### Band gaps calculated for crystals that contain oxygen

We calculated the band gaps of 17 crystals that contain oxygen with r2SCAN in the unnamed code. The table gives the values. The crystal structures had been relaxed beforehand with PBEsol. No calculation was needed for the mean atomic mass, which followed from the formula.

\begin{tabular}{lrrr}
\hline
crystal & structure & band gap (eV) & mean atomic mass (u) \\
\hline
Ba3In2O6 & I4/mmm & 1.403 & 67 \\
BaCaRu2O6 & Pm & 0.000 & 48 \\
BaSrZrHfO6 & P4/nmm & 3.980 & 59 \\
Zn2PHO5 & P-1 & 4.006 & 27 \\
TiWO4 & I-4m2 & 0.000 & 49 \\
NiO & R-3m & 2.386 & 37 \\
ZrHfO4 & C2/m & 4.719 & 56 \\
Hf4W2SiGeO16 & P-4m2 & 0.000 & 60 \\
CoPtO2 & R-3m & 0.000 & 72 \\
Zr2Hf2TiO10 & R-3m & 2.415 & 50 \\
KYCoO3 & Imm2 & 0.477 & 39 \\
Si2SnCO8 & P3m1 & 3.345 & 26 \\
Ba2CaHf3O9 & Cmmm & 4.242 & 66 \\
LuAl2GaO6 & C2/m & 3.982 & 39 \\
VO2 & rutile & 0.000 & 28 \\
NbVO4 & Imm2 & 0.291 & 35 \\
Mg3ZnO4 & Cmmm & 4.198 & 25 \\
\hline
\end{tabular}

Although their band gap was almost equal, at 3.980 eV for BaSrZrHfO6 and 4.006 eV for Zn2PHO5, the mean atomic mass differed clearly, with 59 u for BaSrZrHfO6 and 27 u for Zn2PHO5. No clear connection between the band gap and the mean atomic mass was found in this set.